## Calculated formation energy and net spin moment per atom for crystals of space group C2

This table covers 18 crystals of space group C2. Its columns give the formation energy and net spin moment per atom. The numbers come from PBE+U calculations run in VASP. The column with the mean atomic mass needs no calculation. You can get it from the formula alone.

| crystal | formation energy (eV/atom) | mean atomic mass (u) | net moment per atom (μB) |
|---|---|---|---|
| Mn2Pb3O8 | -1.497 | 66.1 | 0.31 |
| ScMn3Bi4O12 | -2.049 | 61.9 | 0.60 |
| Ba6Y2Cr4O15 | -2.898 | 53.7 | 0.00 |
| BaCo2Sb2O7 | -1.837 | 50.9 | 0.00 |
| Cs3NaFe2F8 | -2.793 | 49.0 | 0.57 |
| Ni4W3MoO16 | -1.894 | 47.4 | 0.00 |
| Sr3FeGe5O14 | -2.486 | 39.4 | 0.17 |
| SrCrAgF7 | -2.883 | 38.0 | 0.30 |
| LiV5Cu6O12 | -1.632 | 34.8 | 0.33 |
| Sr2Ca2Fe9O17 | -2.120 | 34.3 | 0.47 |
| SrAlNiO4 | -2.479 | 33.9 | 0.00 |
| Ca6Y2Co4O15 | -2.669 | 33.1 | 0.00 |
| V8ZnCo3O16 | -2.262 | 32.3 | 0.11 |
| V3CrO6 | -2.481 | 30.1 | 0.00 |
| LiCoAs2O7 | -1.690 | 29.8 | 0.00 |
| V4MnFeO12 | -2.265 | 28.1 | 0.50 |
| Li3Mn2Ni5O12 | -1.543 | 28.0 | 0.59 |
| Li7VFe4O12 | -2.111 | 21.5 | 0.00 |

Let us compare averages. The 4 crystals that contain manganese have a mean net spin moment per atom of 0.50 μB. The rest have a mean net spin moment per atom of 0.14 μB. The net spin moment per atom and the formation energy do not follow each other in any clear way. Knowing one does not tell you the other in this table.